# Screening results: reflectance at 589 nm and extinction coefficient at 193 nm for crystals of three elements

For this screening we calculated the reflectance at 589 nm and extinction coefficient at 193 nm of 16 crystals of three elements using r2SCAN (shifted to the G0W0@HSE06 gap) as implemented in VASP, and the results are collected in the table. Unlike the other columns, the mean atomic mass is taken straight from the formula.

```
crystal          structure  mean atomic mass (u)  reflectance at 589 nm (%)  extinction coefficient at 193 nm
SiC2N4               Pn-3m                    15                       4.22                              0.00
TiSnO3                P4mm                    43                      16.57                              0.96
Si2PN3                P2_1                    22                      19.59                              1.23
CaAg2S2              P-3m1                    64                      20.83                              1.53
Ge3Te2Se            I4/mmm                    92                      74.99                              1.21
SiGeO4                 I-4                    27                       3.40                              0.00
GeCO4                  I-4                    25                       5.37                              0.00
GeSnO4                 I-4                    43                       4.62                              0.01
LaSO                  Cmce                    62                      14.44                              0.87
InAgSe2              I-42d                    95                      24.02                              1.47
TiGeO4                 I-4                    31                       4.16                              0.00
PbTiO3                P4mm                    61                      16.68                              1.42
Pb3Te2Se            I4/mmm                   159                      59.09                              1.17
Ge2PN3                P2_1                    36                      26.20                              1.72
LaSeO                 Cmce                    78                      18.86                              1.06
YAlO3     cubic perovskite                    33                      10.23                              0.01
```

Crystals with a higher reflectance at 589 nm mostly have a higher extinction coefficient at 193 nm as well, though the trend is not strict. Not every crystal fits, though. Ge3Te2Se has a reflectance at 589 nm of 74.99 % against 20.83 % for CaAg2S2, but its extinction coefficient at 193 nm, at 1.21, is lower than the 1.53 of CaAg2S2.